Computed density of states near the Fermi level, surface energy and work function of films with (001) faces

We calculated density of states near the Fermi level, surface energy and work function for 6 films with (001) faces. The method was PBEsol. The program was GPAW. The results are listed below.

| crystal | crystal structure | film | DOS within 0.2 eV of the Fermi level (states/eV per atom) | surface energy (J/m²) | work function (eV) |
|---|---|---|---|---|---|
| W2C(001) | Pbcn | 7.8 Å | 0.63 | 3.78 | 4.1 |
| Rh(001) | fcc | 13.2 Å | 1.43 | 2.75 | 5.2 |
| HfSn(001) | P2_13 | 11.2 Å | 0.63 | 1.31 | 3.9 |
| Mg4Ni3(001) | C2/m | 10.7 Å | 0.70 | 0.95 | 3.3 |
| PdSi(001) | P2_13 | 7.2 Å | 0.33 | 0.76 | 4.7 |
| NiSbS(001) | P2_13 | 8.8 Å | 0.44 | 0.62 | 4.6 |

The work function ranges from 3.3 eV for Mg4Ni3(001) to 5.2 eV for Rh(001). In this table, work function and density of states near the Fermi level show no clear relation.